# Computed values of surface energy and work function in films with (11-20) faces that contain carbon

Each row of the table is one of 6 films with (11-20) faces that contain carbon. The columns hold surface energy and work function. These were obtained from calculations with PBE in CP2K.

```
crystal        crystal structure   film  surface energy (J/m²)  work function (eV)
MoSiC2(11-20)                R3m  9.3 Å                    1.8                4.61
GeSiC2(11-20)                R3m  7.9 Å                    1.9                4.79
Ti2InC(11-20)           P6_3/mmc  7.8 Å                    2.2                3.33
Mo2C(11-20)                P-3m1  6.1 Å                    3.0                4.09
ZrHfCN(11-20)                R3m  8.2 Å                    3.1                3.20
HfTiC2(11-20)               R-3m  8.0 Å                    3.6                3.72
```

The surface energy and the work function mostly move in opposite directions. Where the surface energy is higher, the work function is usually smaller. The tendency does not hold for every pair. For GeSiC2(11-20), the surface energy is higher than for MoSiC2(11-20) (1.9 J/m² and 1.8 J/m²), but the work function is larger (4.79 eV and 4.61 eV).